For 6 single layers, ionisation energy, minimum direct gap and electron affinity were computed. The method was vdW-DF-cx, and the program was Quantum ESPRESSO. The table shows the results. The crystal structures were relaxed beforehand with PBE+D3(BJ), a different method.

```
crystal	ionisation energy (eV)	minimum direct gap (eV)	electron affinity (eV)
Bi2Te3	5.48	1.3	4.412
InTe	5.57	1.6	3.994
PtSeS	5.99	1.7	4.545
MoS2	6.05	1.8	4.251
ZrNCl	6.77	2.1	4.882
ZrMo2O8	8.87	3.3	5.627
```

The minimum direct gap is largest for ZrMo2O8 (3.3 eV) and smallest for Bi2Te3 (1.3 eV). In this table, the ranking by ionisation energy matches the ranking by minimum direct gap exactly.